Data on crystals that contain titanium: density, minimum optical phonon frequency and maximum zone-centre phonon frequency without LO shift

The table below gives the density, minimum optical phonon frequency and maximum zone-centre phonon frequency without LO shift of 8 crystals that contain titanium, calculated with PET-MAD-S 1.6 in UPET.

\begin{tabular}{lrrrr}
\hline
crystal & structure & density (g/cm³) & min. optical phonon at Γ (cm⁻¹) & max. phonon at Γ, no LO shift (cm⁻¹) \\
\hline
CaTiMoO6 & P312 & 4.1 & -161 & 762.5 \\
TiNbAl4 & Amm2 & 4.4 & 187 & 364.1 \\
TiNbAlC & P6\_3mc & 5.3 & 92 & 651.0 \\
Ti4Si3C & Fmmm & 4.3 & -248 & 458.1 \\
HfTi4NbC6 & P3m1 & 6.9 & 100 & 714.6 \\
TiMoC & I-4m2 & 6.7 & 143 & 731.4 \\
Ti2TaNbN4 & P2/m & 8.8 & -227 & 565.1 \\
HfTiO4 & I-4m2 & 6.3 & -146 & 675.5 \\
\hline
\end{tabular}

Within this set of crystals, the density cannot be read off from the minimum optical phonon frequency. The density ranges from 4.1 g/cm³ for CaTiMoO6 to 8.8 g/cm³ for Ti2TaNbN4. Frequencies listed as negative in the table are imaginary. Where they occur, the structure is not stable in the form given.